**Crystals that contain selenium, calculated volume per atom and band gap**

For 9 crystals that contain selenium, the volume per atom and band gap were calculated with PBE, using the unnamed code. The values are given in the table below.

| crystal | volume per atom (Å³) | band gap (eV) |
|---|---|---|
| Lu2Se3 (P-3m1) | 30.14 | 1.9 |
| CaSe (P-3m1) | 26.70 | 1.8 |
| Rb4BaSe3 (I4/mcm) | 36.79 | 1.8 |
| Ba2TeSe (R-3m) | 40.23 | 1.7 |
| Sn4Se3S (Pm) | 27.68 | 0.9 |
| Zn2Se (F-43m) | 20.73 | 0.6 |
| Au2PtSe4 (P-6m2) | 26.00 | 0.0 |
| CsPbSe3 (P6_3/mmc) | 32.31 | 0.0 |
| Sb2Se3 (P4_2/nnm) | 30.73 | 0.0 |

The volume per atom and the band gap do not appear to be related in any clear way here. The volume per atom is nearly the same for Lu2Se3 and Sb2Se3, at 30.14 Å³ and 30.73 Å³. Their band gap, however, is 1.9 eV and 0.0 eV.